My calculations with PBEsol in FLEUR MaX-R8.1 gave the densities of states near the Fermi level of the 7 crystals that contain platinum shown in the table. The atomic positions and cell shapes come from a relaxation that I had done before with r2SCAN. I did not calculate the mean atomic mass, since it can be worked out from the chemical formula alone.

| crystal | structure | mean atomic mass (u) | DOS within 0.2 eV of the Fermi level (states/eV per atom) |
|---|---|---|---|
| Cu4Ag3Pt | Pmm2 | 96.61 | 0.26 |
| Al4CoPtRu2 | P4/mmm | 70.51 | 0.42 |
| PtRu9 | P-6m2 | 110.47 | 0.87 |
| PtRu2 | P-62m | 132.41 | 1.21 |
| Al4Co2Pt | Cm | 60.12 | 0.60 |
| VPt8 | I4/mmm | 179.06 | 1.03 |
| Li4Pt | Im-3m | 44.57 | 0.22 |

As far as I can see, the density of states near the Fermi level tends to be higher where the mean atomic mass is higher, with some exceptions. For Cu4Ag3Pt and Al4Co2Pt, the relation is reversed. The mean atomic mass of Cu4Ag3Pt is higher (96.61 u against 60.12 u), but its density of states near the Fermi level is lower (0.26 states/eV per atom against 0.60 states/eV per atom). Of all the crystals in the table, PtRu2 has the highest density of states near the Fermi level (1.21 states/eV per atom) and Li4Pt the lowest (0.22 states/eV per atom).